Computed values of formation energy and density for crystals that contain tin

The table below lists the formation energy and density of 16 crystals that contain tin, as calculated with r2SCAN+rVV10 in VASP 6.6.1.

| crystal | structure | formation energy (eV/atom) | density (g/cm³) |
|---|---|---|---|
| SnS | zinc blende | -0.122 | 3.7 |
| GeSnSeS3 | P3m1 | -0.378 | 4.6 |
| GeSnS2 | Pmc2_1 | -0.439 | 4.7 |
| Si3GeSn2N8 | Pm | -0.525 | 4.9 |
| ZrSn2Se3S3 | Cm | -0.864 | 4.9 |
| SnSeS | Pm | -0.500 | 5.1 |
| MgSn3O4 | P4mm | -1.708 | 5.4 |
| NbSnSe3S | P3m1 | -0.580 | 5.7 |
| Zn2CdSn3O6 | P4mm | -1.202 | 5.8 |
| Sn4Te2SeS | Pm | -0.371 | 6.0 |
| NbSn2BiO6 | R3 | -1.853 | 6.0 |
| NbSiSnC | R3m | 0.531 | 6.3 |
| GeSnTe4 | P-3m1 | -0.032 | 6.7 |
| SnPbSe3 | R3m | -0.460 | 6.8 |
| Sn2Pb2Se3S | I4/mmm | -0.557 | 7.0 |
| ReSnTe2Se2 | Pm | -0.103 | 7.7 |

For the crystals listed here, the density cannot be predicted from the formation energy in any clear way. The 3 crystals that contain tellurium have a mean density of 6.8 g/cm³, whereas the mean for the others is 5.5 g/cm³. Of the crystals listed, ReSnTe2Se2 has the highest density (7.7 g/cm³), while SnS has the lowest density (3.7 g/cm³).